Calculated defect formation energy, outward shift of the neighbours and maximum shift of a host atom of point defects in crystals that contain silicon

The 13 point defects in crystals that contain silicon in the table below were calculated with PET-MAD-S 1.6 in UPET 0.3.1, and for each we give the defect formation energy, outward shift of the neighbours and maximum shift of a host atom.

\begin{tabular}{lrrrrr}
\hline
crystal & crystal structure & defect & defect formation energy (eV) & mean outward shift of neighbours (Å) & max. shift of a host atom (Å) \\
\hline
SiC & R3m & Si-on-C antisite (site 5 of 5), cell of 40 atoms & 4.4 & 0.232 & 0.313 \\
HfPdSi & Pnma & Pd-on-Hf antisite, cell of 24 atoms & 1.9 & -0.015 & 0.051 \\
WSiC2 & R3m & C vacancy (3-fold site), cell of 27 atoms & 2.0 & -0.091 & 0.347 \\
Zr3TiPt4Si4 & Pm & Zr vacancy (next to 6 Pt, 5 Si and 4 Zr), cell of 23 atoms & 3.8 & -0.027 & 0.095 \\
Pt3IrSi4 & Pm & Si vacancy (site 4 of 4), cell of 31 atoms & 1.6 & 0.008 & 0.201 \\
ThSi2 & I4\_1/amd & Si vacancy, cell of 29 atoms & -0.7 & -0.146 & 0.153 \\
Si2Ge5Sn & P3m1 & Ge-on-Si antisite (site 1 of 2), cell of 32 atoms & -0.1 & 0.037 & 0.043 \\
SiGe & zinc blende & Si vacancy, cell of 31 atoms & 3.0 & -0.286 & 0.286 \\
W2Si3Ge & Cmmm & W vacancy (next to 10 Si), cell of 23 atoms & 3.8 & -0.034 & 0.043 \\
Si5Ge2SnC4 & Cm & Sn-on-Si antisite (site 1 of 5), cell of 24 atoms & 0.5 & 0.185 & 0.239 \\
Si7C & P-4m2 & Si-on-C antisite, cell of 32 atoms & -1.6 & 0.278 & 0.279 \\
ThPt2Si2 & Immm & Si-on-Pt antisite, −1.2\% biaxial strain in the (100) plane, cell of 25 atoms & 2.1 & 0.057 & 0.082 \\
Si15C & Amm2 & Si vacancy (site 5 of 11), cell of 31 atoms & 2.6 & 0.100 & 0.420 \\
\hline
\end{tabular}

The Si-on-C antisite in SiC has the highest defect formation energy in the table, at 4.4 eV, and the Si-on-C antisite in Si7C has the lowest defect formation energy, at -1.6 eV. We find no clear relation between the defect formation energy and the outward shift of the neighbours in this table.